## Crystals of three elements: volume per atom and maximum atomic spin moment

Here are 17 crystals of three elements. For each one the table gives the volume per atom and maximum atomic spin moment. These are calculated values, from PBE runs in VASP.

| crystal | structure | volume per atom (Å³) | max. spin moment of an atom (μB) |
|---|---|---|---|
| Mn2BiCl | P-6m2 | 23.8 | 4.05 |
| HfMn2Pd9 | R-3m | 15.5 | 3.96 |
| Y2Mn5Rh3 | Cmc2_1 | 17.0 | 3.64 |
| LiMn2Te4 | spinel | 26.8 | 3.54 |
| NaCrS2 | C2/m | 17.9 | 2.80 |
| SrLi2Fe2 | P6_3/mmc | 19.2 | 2.58 |
| YCr2Ni3 | P6/mmm | 14.7 | 2.55 |
| NbAlFe | Cm | 14.5 | 1.77 |
| FePtGe2 | P2_1 | 15.0 | 1.72 |
| Na4RhO4 | I4/m | 13.9 | 1.58 |
| CeClO | Cmme | 19.3 | 0.95 |
| MnFeP8 | Cc | 14.8 | 0.82 |
| TiTaCo | P3m1 | 15.1 | 0.57 |
| Nb3Mn2Si | Fd-3m | 14.8 | 0.49 |
| Co6W2P3 | Pmmn | 11.5 | 0.41 |
| Ti3Ga6Ni2 | Pmmn | 14.8 | 0.00 |
| V2Ni21B6 | Fm-3m | 9.8 | 0.00 |

Here maximum atomic spin moment and volume per atom mostly rise together. A larger maximum atomic spin moment usually comes with a larger volume per atom. YCr2Ni3 and TiTaCo break the pattern. With 2.55 μB against 0.57 μB, YCr2Ni3 has the larger maximum atomic spin moment. Its volume per atom of 14.7 Å³ is smaller than the 15.1 Å³ of TiTaCo.

PBE usually gives volumes slightly larger than measured. Densities therefore come out slightly too low.